## Films that contain silicon: work function and density of states near the Fermi level

For this part of the report, 18 films that contain silicon were calculated with RPBE in GPAW, and their work function and density of states near the Fermi level are given in the table. All crystals had first been relaxed with PBEsol, and these structures were then used for the calculations.

| crystal | crystal structure | film | work function (eV) | DOS within 0.2 eV of the Fermi level (states/eV per atom) |
|---|---|---|---|---|
| RuSi(110) | CsCl type | 6.2 Å | 4.7 | 0.521 |
| NiSi(100) | – | 10 Å, Si at the surface | 4.7 | 0.425 |
| PdIrSi2(100) | Pmn2_1 | 8.7 Å | 4.6 | 0.415 |
| W2MoSi6(100) | – | 12 Å, Si at the surface | 4.6 | 0.324 |
| NiPdSi2(100) | Pmn2_1 | 10.2 Å | 4.6 | 0.368 |
| Ni4Si3Ge(100) | – | 10 Å, Ge at the surface | 4.5 | 0.422 |
| ZrCuSiAs(100) | P4/nmm | 3.6 Å | 4.5 | 0.655 |
| Ni2SiGe(100) | – | 9 Å, Ge at the surface | 4.5 | 0.373 |
| AlW2MoSi5(100) | – | 12 Å, Al at the surface | 4.5 | 0.548 |
| Hf3Ni5Pd2Si5(110) | – | 10 Å, Pd at the surface | 4.5 | 0.718 |
| W2MoSi5Ge(100) | – | 12 Å, Ge at the surface | 4.5 | 0.353 |
| W2MoSi5As(100) | – | 12 Å, As at the surface | 4.3 | 0.415 |
| ZrTiSi4(010) | Amm2 | 9.0 Å | 4.2 | 0.488 |
| VSi2(0001) | P6_222 | 6.3 Å | 4.0 | 1.053 |
| TiSi(001) | Pnma | 9.9 Å | 4.0 | 0.831 |
| Hf2Ti3Si10(001) | – | 11 Å, Hf at the surface | 3.4 | 0.459 |
| NaAlSi(100) | P4/nmm | 12.3 Å | 3.3 | 0.079 |
| MgSi(010) | P-1 | 5.8 Å | 3.2 | 0.292 |

Of all the crystals in the table, VSi2(0001) had the highest density of states near the Fermi level (1.053 states/eV per atom), and NaAlSi(100) had the lowest density of states near the Fermi level (0.079 states/eV per atom). Sorting the crystals by density of states near the Fermi level did not bring them into any recognisable order of work function.